The table below lists the mean nearest-neighbour distance and band gap of 8 sheets that contain platinum, calculated with r2SCAN in the unnamed code.

```
crystal          mean nearest-neighbour distance (Å)  band gap (eV)
ZrPtSn2Te2Se4S2                               2.5738           0.49
PtSnTeSe2S                                    2.5260           1.16
PtSn2Se3S3                                    2.5221           1.28
PtSeS                                         2.4664           0.00
PtGe2Se3S3                                    2.4283           0.85
Ti2PtSe3S3                                    2.4138           0.40
PtMoS4                                        2.3996           0.00
PtS2                                          2.3894           2.06
```

There is no clear tendency between band gap and mean nearest-neighbour distance among these crystals.